Calculated minimum direct gaps of crystals that contain iodine

Listed in the table are the minimum direct gaps of 12 crystals that contain iodine, computed with mBJ using the VASP code. Before these calculations, the structures had been relaxed with another method, PBEsol. The column with the mean atomic mass follows from the formula alone, not from the calculations.

```
crystal,minimum direct gap (eV),mean atomic mass (u)
LuCuBiI (P3m1),0.3,144
CsAgPb2I6 (P4/mmm),2.4,142
CsGeI3 (R3m),0.6,117
Cd2PI (R3m),0.9,96
LuCuIN (P3m1),2.0,95
Sr2PI (R-3m),2.3,83
Sr2IN (R-3m),2.7,79
Li2Ag2I2O (I4/mmm),3.1,71
NaZnHI2 (Pmmm),2.5,69
Mg2AsI (P3m1),1.7,63
Sc2BiIO4 (P4/mmm),3.2,61
Na2Li2I2O (I4/mmm),4.9,47
```

If you sort the table by minimum direct gap, you will find that a larger minimum direct gap generally means a lower mean atomic mass. One exception is worth pointing out: CsAgPb2I6 has a larger minimum direct gap than Mg2AsI (2.4 eV against 1.7 eV), but its mean atomic mass is higher, 142 u compared with 63 u. If we separate out the 3 crystals that contain oxygen, their minimum direct gap averages 3.7 eV, against 1.7 eV for the others.